The table below lists the mean nearest-neighbour distance and density of 21 crystals of four elements, as calculated with GFN1-xTB in tblite. The column for mean atomic mass is included for comparison. It is fixed by the formula rather than obtained from the calculations.

| crystal | mean atomic mass (u) | mean nearest-neighbour distance (Å) | density (g/cm³) |
|---|---|---|---|
| AlB7P2N6 (Pm) | 15.5 | 1.60 | 2.16 |
| Al3Ga3AsP5 (Pmm2) | 43.3 | 2.41 | 3.27 |
| Al2Ga2AsP3 (Cm) | 45.2 | 2.41 | 3.40 |
| Al2GaAs2P (P3m1) | 50.8 | 2.41 | 3.80 |
| Si5Ge5SnC (Cm) | 52.9 | 2.29 | 4.11 |
| Al5Ga3B2As10 (R3m) | 55.7 | 2.33 | 4.41 |
| Al2Ga4As5P (Cm) | 61.5 | 2.43 | 4.45 |
| Ga4InAs2P3 (Cm) | 63.6 | 2.44 | 4.53 |
| Ga3InAs2P2 (Cm) | 67.0 | 2.44 | 4.71 |
| Ga6SbAs3P2 (P3m1) | 68.9 | 2.48 | 4.72 |
| AlGa7As7P (Cm) | 66.9 | 2.47 | 4.73 |
| Ga2In3As2P3 (Cm) | 72.7 | 2.50 | 4.83 |
| Ga2In3As2P3 (Imm2) | 72.7 | 2.48 | 4.87 |
| In6SbAs2P3 (P3m1) | 87.8 | 2.61 | 5.18 |
| Ga2In2BiAs3 (P3m1) | 100.4 | 2.61 | 5.87 |
| Ti2VCN2 (Immm) | 31.1 | 1.98 | 5.93 |
| GaIn3AsN3 (P3m1) | 66.4 | 2.22 | 6.14 |
| TaMo3Se2S6 (Pm) | 68.3 | 2.46 | 6.37 |
| W2Mo2SeS7 (P3m1) | 71.9 | 2.44 | 6.83 |
| NbMo3Se7S (P3m1) | 80.5 | 2.55 | 7.00 |
| W3MoSe2S6 (P3m1) | 83.1 | 2.44 | 7.88 |

By and large, mean atomic mass and mean nearest-neighbour distance rise together in this table, with a higher mean atomic mass usually meaning a larger mean nearest-neighbour distance. The tendency has exceptions. One is W3MoSe2S6, which has a higher mean atomic mass than Ga6SbAs3P2 (83.1 u against 68.9 u) but a mean nearest-neighbour distance of 2.44 Å, smaller than the 2.48 Å of Ga6SbAs3P2. The calculations leave open whether each of these crystals can be made, and some of them have so far existed only on paper.